Each row of the table is one of 11 films with (10-10) faces that contain sulfur. The columns give minimum direct gap and mean nearest-neighbour distance, calculated with PBEsol and the program Quantum ESPRESSO 7.5.

```
crystal         crystal structure                    film  minimum direct gap (eV)  mean nearest-neighbour distance (Å)
Sn3Se2S(10-10)              P-3m1                  10.8 Å                    0.214                                2.755
HgS(10-10)               wurtzite                  14.4 Å                    0.249                                2.498
Pb4SeS3(10-10)               R-3m                   3.6 Å                    0.757                                2.659
Zr2HfS6(10-10)              P-3m1                   8.1 Å                    0.840                                2.436
Cd3Te2S(10-10)                  –  12 Å, S at the surface                    1.001                                2.639
NaS(10-10)                  P-62m                  17.6 Å                    1.119                                2.465
CdPbS2(10-10)                R-3m                   5.8 Å                    1.121                                2.561
Cd3Se2S(10-10)                  –  11 Å, S at the surface                    1.204                                2.533
CdS(10-10)               wurtzite                   7.2 Å                    1.563                                2.452
Zn2SeS(10-10)              P6_3mc                   6.7 Å                    1.741                                2.277
ZnS(10-10)               wurtzite                  13.1 Å                    2.230                                2.277
```

Next we compare the mean nearest-neighbour distance with the minimum direct gap. Crystals with a larger mean nearest-neighbour distance mostly have a smaller minimum direct gap. An example against the trend is Cd3Se2S(10-10) compared with Zr2HfS6(10-10). With 2.533 Å against 2.436 Å, Cd3Se2S(10-10) has the larger mean nearest-neighbour distance. Its minimum direct gap, however, is larger: 1.204 eV against 0.840 eV. Next, compare Cd3Te2S(10-10) with HgS(10-10). This comparison also goes against the tendency. The mean nearest-neighbour distance is 2.639 Å for Cd3Te2S(10-10) and 2.498 Å for HgS(10-10), so the mean nearest-neighbour distance of Cd3Te2S(10-10) is larger. The minimum direct gap is 1.001 eV for Cd3Te2S(10-10) and 0.249 eV for HgS(10-10). Thus the minimum direct gap of Cd3Te2S(10-10) is larger than that of HgS(10-10). The largest minimum direct gap in the table belongs to ZnS(10-10), at 2.230 eV. The smallest belongs to Sn3Se2S(10-10), at 0.214 eV.